# Table: densities for crystals of space group C2/m that contain silicon

This page gives calculated densities for 11 crystals of space group C2/m that contain silicon. The calculations were done in VASP at the PBE level. Unlike the other columns, the mean atomic mass needs no calculation beyond the formula.

```
crystal   mean atomic mass (u)  density (g/cm³)
Li2Si3                   19.63              2.3
Mg2Si3                   26.57              2.3
SiB5                     13.69              2.5
Si4S                     28.88              2.8
Si2F3                    22.63              2.8
Si5Ge2                   40.81              3.9
Si3Sn4                   79.87              5.1
SiGe3O8                  31.16              5.6
HfBe2Si2                 50.54              5.9
PdW2Si5                  76.82              9.1
TbW2Si3                 101.81             10.0
```

There is a rough trend that the mean atomic mass is higher where the density is higher. HfBe2Si2 and Si3Sn4 do not follow this. The density of HfBe2Si2 is higher (5.9 g/cm³ versus 5.1 g/cm³), but its mean atomic mass of 50.54 u is lower than the 79.87 u of Si3Sn4. Why is Si3Sn4 less dense than HfBe2Si2 when its atoms are heavier? They take up more room, at 25.8 Å³ per atom against 14.2 Å³, and that more than offsets the extra mass.